Table of computed maximum gap near the Fermi level, distance to the site's neighbours and change in volume per atom for point defects in crystals that contain nitrogen

Listed below are 11 point defects in crystals that contain nitrogen together with their maximum gap near the Fermi level, distance to the site's neighbours and change in volume per atom. These quantities were computed with HSE06, and the calculations were run in VASP.

```
crystal     crystal structure                      defect  max. gap near the Fermi level (eV)  mean distance to neighbours (Å)  change in volume (%)
GeN2                     Pa-3  As-doped, cell of 24 atoms                               1.354                             2.08                 2.282
SiN2                     Pa-3  Ge-doped, cell of 24 atoms                               5.977                             1.96                 1.999
Si2N2O                 Cmc2_1                      25% Sb                               2.237                             2.46                 5.299
PtN2                     Pa-3  Ir-doped, cell of 24 atoms                               1.895                             2.06                 0.371
Sc2GaIn2N5                R3m                       20% C                               0.349                             2.34                 2.462
Mg2PN3                 Cmc2_1                      25% As                               4.809                             1.78                 2.841
Mg3BN3                 P4/mmm   P-doped, cell of 56 atoms                               0.679                             2.36                 3.710
CuCSN                     R3m   I-doped, cell of 32 atoms                               1.908                             2.51                 4.324
BN                zinc blende  Ga-doped, cell of 54 atoms                               5.636                             1.78                 3.168
AgCSN                    Pnnm                      25% Se                               3.271                             1.81                 3.008
Si3N4                   Fd-3m                    16.7% Sb                               3.339                             1.98                11.094
```

The values of the maximum gap near the Fermi level span the interval between 0.349 eV, found for Sc2GaIn2N5 with 20% C, and 5.977 eV, found for Ge-doped SiN2. As a rule, though with some deviations, the crystals whose maximum gap near the Fermi level is larger are those whose distance to the site's neighbours is smaller. One deviation concerns Si2N2O with 25% Sb and As-doped GeN2. The maximum gap near the Fermi level is larger for Si2N2O with 25% Sb, at 2.237 eV against 1.354 eV, but the distance to the site's neighbours of Si2N2O with 25% Sb, 2.46 Å, is larger than that of As-doped GeN2, 2.08 Å. For Ir-doped PtN2 the maximum gap near the Fermi level is 1.895 eV and for I-doped CuCSN it is 1.908 eV, almost the same value, while the distance to the site's neighbours amounts to 2.06 Å for the former and 2.51 Å for the latter.